## Calculated change in volume per atom and density of states near the Fermi level of point defects in crystals that contain gallium

Below are 16 point defects in crystals that contain gallium. For each one the change in volume per atom and density of states near the Fermi level were calculated with PBEsol, using the unnamed plane-wave code.

| crystal | crystal structure | defect | change in volume (%) | DOS within 0.4 eV of the Fermi level (states/eV per atom) |
|---|---|---|---|---|
| Ga4Sb3As | P-43m | O-doped, cell of 32 atoms | -2.82 | 0.12 |
| Ti2GaC | P6_3/mmc | Si-doped, cell of 32 atoms | -0.70 | 0.36 |
| MnGa4 | Im-3m | Cu-doped, cell of 30 atoms | -0.70 | 0.36 |
| Th2Ga | I4/mcm | Zn-doped, cell of 24 atoms | -0.44 | 1.05 |
| BaGa2 | P4/nmm | Zn-doped, cell of 24 atoms | -0.39 | 0.35 |
| GaInSb2 | Cm | Se-doped, +2% biaxial strain in the (11-20) plane, cell of 36 atoms | -0.30 | 0.12 |
| Zr3Nb2Ga3 | P6_3/mcm | Zn-doped, cell of 32 atoms | -0.23 | 0.70 |
| SrGa2Au2 | Cmme | Al-doped, cell of 30 atoms | -0.15 | 0.42 |
| Al6Ga2P3N5 | R3m | Ge-doped, cell of 48 atoms | 0.03 | 0.14 |
| GaIn2Sb3 | P3m1 | Mg-doped, cell of 24 atoms | 0.83 | 0.17 |
| Ga4In2Sb5As | Pm | Pb-doped, cell of 24 atoms | 1.62 | 0.14 |
| LaGa3Cu | I4mm | Ag-doped, cell of 25 atoms | 1.68 | 0.32 |
| Ca3Ga8 | Immm | Sn-doped, cell of 33 atoms | 1.84 | 0.32 |
| Ti5Ga4 | P6_3/mcm | Pb-doped, cell of 36 atoms | 1.89 | 1.01 |
| Ga3Te4 | I4_1/amd | Sn-doped, cell of 28 atoms | 1.93 | 0.33 |
| GaCuTe2 | R3m | Pb-doped, cell of 28 atoms | 5.57 | 0.27 |

Now group the crystals. Those that contain antimony number 4. Their density of states near the Fermi level averages 0.14 states/eV per atom, against 0.47 states/eV per atom for the others. Is the density of states near the Fermi level related to the change in volume per atom here? The table shows no clear link.